This page gathers band gap, mean nearest-neighbour distance and effective hole mass for 12 sheets that contain iodine. None of these numbers are measured. They come from PBE calculations run in GPAW.

```
crystal     band gap (eV)  mean nearest-neighbour distance (Å)  hole mass (mₑ)
SbI3                2.225                                 3.06            1.72
GeI2                2.117                                 3.03            0.89
LuBiI6              3.006                                 3.02            1.81
SnI2                2.041                                 3.22            1.02
BiSbI6              2.317                                 3.07            2.72
MnI2                1.193                                 2.92            0.55
Cd2PI               0.583                                 2.63            0.13
NiI2                0.415                                 2.75            0.52
AsI3                2.245                                 2.89            1.39
Cr2IBr3Cl2          1.459                                 2.47            3.39
ZnCdI4              2.232                                 2.91            0.62
LaLuGeI2            0.373                                 3.06            0.46
```

The largest effective hole mass in the table belongs to Cr2IBr3Cl2 (3.39 mₑ). The smallest effective hole mass belongs to Cd2PI (0.13 mₑ). If you compare pairs of crystals, the one with the larger band gap mostly also has the larger effective hole mass. Compare AsI3 with Cr2IBr3Cl2: AsI3 has a larger band gap (2.245 eV versus 1.459 eV), and still its effective hole mass of 1.39 mₑ is smaller than the 3.39 mₑ of Cr2IBr3Cl2.